The table lists the maximum gap near the Fermi level and maximum atomic spin moment of 13 point defects in crystals that contain nitrogen, calculated with HSEsol in VASP. Structure relaxation was done earlier, with PBEsol.

```
crystal    crystal structure                                                             defect  max. gap near the Fermi level (eV)  max. spin moment of an atom (μB)
MgSiN2                   R3m                                                            12.5% C                                 0.3                             0.395
Ba3BiN              P6_3/mmc                                                           16.7% Al                                 0.3                             0.156
Li3N                  P6/mmm                                         Ni-doped, cell of 32 atoms                                 0.5                             0.922
KLiSnN2                P-4m2                                         Ga-doped, cell of 30 atoms                                 1.1                             0.163
AlGa2N3                 Immm                                         Ti-doped, cell of 30 atoms                                 1.6                             0.866
Al4GaInN6               P3m1                                          C-doped, cell of 36 atoms                                 2.0                             0.283
GaAl3N4                P-42m  Pb-doped, −3% biaxial strain in the (001) plane, cell of 32 atoms                                 2.4                             0.149
YAl2N3                Cmc2_1                                                             25% Zn                                 2.5                             0.298
BN                         –                                  Ge-doped, sheet, cell of 32 atoms                                 2.6                             0.366
Al3GaB2N6               P31m                                                             25% Hg                                 2.8                             0.215
GaAlN2                  P3m1                                          C-doped, cell of 48 atoms                                 2.9                             0.346
AlB2N3                 I-4m2                                         Cd-doped, cell of 30 atoms                                 3.6                             0.132
Si5GeN8                   Pm                                                             20% Al                                 4.5                             0.333
```

No clear trend connects the maximum gap near the Fermi level with the maximum atomic spin moment here. The 3 crystals that contain boron have a mean maximum gap near the Fermi level of 3.0 eV, the others one of 1.8 eV.